Using VASP 6.6.1 at the PBEsol level, the volume per atom and density were computed for 10 crystals that contain mercury, and the table below reports them. While the other values are calculated, the mean atomic mass is simply obtained from the chemical formula.

| crystal | structure | volume per atom (Å³) | density (g/cm³) | mean atomic mass (u) |
|---|---|---|---|---|
| HfHg2 | cubic Laves | 20.9 | 15.37 | 193.2 |
| Ag2HgSiSe3O | Cm | 23.0 | 6.30 | 87.2 |
| CdHgAs4 | F222 | 24.9 | 6.80 | 102.1 |
| ZnHgTeSe | P2 | 25.1 | 7.81 | 118.1 |
| HgSe | P3_221 | 25.4 | 9.14 | 139.8 |
| SrHg2As2 | R-3m | 27.3 | 7.78 | 127.7 |
| Zn4Hg4Te5S3 | P3m1 | 27.7 | 6.73 | 112.4 |
| YHg | rock salt | 27.7 | 8.66 | 144.7 |
| Mg3Hg2Te3S2 | Cm | 29.7 | 5.14 | 92.1 |
| HgPb3Se4 | Pm | 32.9 | 7.17 | 142.3 |

Across the table, crystals with a higher mean atomic mass mostly have a higher density as well, although the link is not strict. A counterexample appears with HgPb3Se4 and ZnHgTeSe: with 142.3 u against 118.1 u, HgPb3Se4 has the higher mean atomic mass, and still its density is lower, at 7.17 g/cm³ compared with 7.81 g/cm³. Although its atoms are heavier, HgPb3Se4 is the less dense of the two because they take up more room, with a volume per atom of 32.9 Å³ against 25.1 Å³ for ZnHgTeSe. Since density is the mean atomic mass divided by the volume per atom, the larger volume accounts for the difference. Of the crystals in the table, HfHg2 has the highest density, at 15.37 g/cm³, and Mg3Hg2Te3S2 the lowest density, at 5.14 g/cm³. It should be kept in mind that these results do not show whether the crystals can all be made, as some are purely theoretical.